### Crystals that contain carbon: degree of spin polarisation near the Fermi level and formation energy

This table holds calculated degree of spin polarisation near the Fermi level and formation energy for 18 crystals that contain carbon. The method was PBE, and the program was Quantum ESPRESSO 7.5.

| crystal | degree of spin polarisation (%) | formation energy (eV/atom) |
|---|---|---|
| CdCuC2O6 (R-3) | 99.8 | -1.165 |
| LiCo3C (Pm-3m) | 81.5 | 0.056 |
| MgCo3C (Pm-3m) | 54.4 | -0.064 |
| ZrHf2CrC4 (C2/m) | 50.6 | -0.594 |
| Nb3Ga2Fe3C2 (P-4m2) | 49.3 | -0.121 |
| HfCrCN (P4/mmm) | 47.2 | -0.713 |
| FeRe2SnC (P4/mmm) | 38.3 | 0.337 |
| Mn6SiGeC2 (P4/mmm) | 36.2 | -0.146 |
| Nb2VCN2 (I4mm) | 34.1 | -0.838 |
| V3Ga2Fe3C2 (P-4m2) | 29.3 | -0.195 |
| HgRu3C (Pm-3m) | 24.6 | 0.378 |
| Ca3VAs2C (P-6m2) | 24.5 | -0.298 |
| V3C2F (P-4m2) | 17.7 | -0.573 |
| Ti2W2C3N (Fmm2) | 6.5 | -0.327 |
| Sc3V3Tl2C2 (P-4m2) | 5.8 | -0.280 |
| Sc3FeC4 (Immm) | 5.4 | -0.506 |
| Co2PbCO (Fmmm) | 3.7 | 0.071 |
| Ti2FeSnC (P4/mmm) | 2.2 | -0.404 |

Across these crystals, degree of spin polarisation near the Fermi level and formation energy appear unrelated. The degree of spin polarisation near the Fermi level is highest for CdCuC2O6 and lowest for Ti2FeSnC.